## Distance to the site's neighbours and substitution energy of tantalum-doped crystals

The table below lists the distance to the site's neighbours and substitution energy of 15 tantalum-doped crystals, all calculated with PET-OMAD-S in UPET 0.3.1.

```
crystal     crystal structure                                                                defect  mean distance to neighbours (Å)  substitution energy (eV)
Li2IrReO6                  R3                                            Ta-doped, cell of 40 atoms                             1.97                     −3.56
Ba2Nb5O9               P4/mmm                                            Ta-doped, cell of 32 atoms                             2.07                     −0.14
Ti3Al2W3C4              P-3m1                                            Ta-doped, cell of 48 atoms                             2.12                      0.76
HfTi4N5                  R-3m                                            Ta-doped, cell of 40 atoms                             2.19                      1.33
Zr2NbC2N                P-3m1                                            Ta-doped, cell of 24 atoms                             2.24                     −0.20
Zr3NbC4                  R-3m                                            Ta-doped, cell of 32 atoms                             2.25                      0.26
Hf2CO                    R-3m                                            Ta-doped, cell of 28 atoms                             2.27                      1.36
VCoSi                   I-4m2     Ta-doped, −1% biaxial strain in the (001) plane, cell of 24 atoms                             2.37                      0.04
NbMoB4                 P6/mmm                                            Ta-doped, cell of 24 atoms                             2.41                      0.14
NbB2                   P6/mmm  Ta-doped, +1.2% biaxial strain in the (0001) plane, cell of 24 atoms                             2.43                      0.15
Hf3Si3P8                 Imm2                                            Ta-doped, cell of 28 atoms                             2.50                      0.76
TiNbAl2Ru4               R-3m                                            Ta-doped, cell of 32 atoms                             2.63                     −0.27
TiSi2                    Fddd                                            Ta-doped, cell of 36 atoms                             2.68                      0.19
Pt2W                     Immm                                            Ta-doped, cell of 27 atoms                             2.78                     −1.30
Zr5Ge3               P6_3/mcm                                            Ta-doped, cell of 32 atoms                             3.19                      1.10
```

We could not find any clear connection between the substitution energy and the distance to the site's neighbours in these crystals. The 3 crystals that contain oxygen have a mean distance to the site's neighbours of 2.10 Å, while the others average 2.48 Å. The largest distance to the site's neighbours in the table belongs to Ta-doped Zr5Ge3 (3.19 Å), and the smallest to Ta-doped Li2IrReO6 (1.97 Å).

Each defect is neutral, and its energy is computed for atoms exchanged with the pure elements.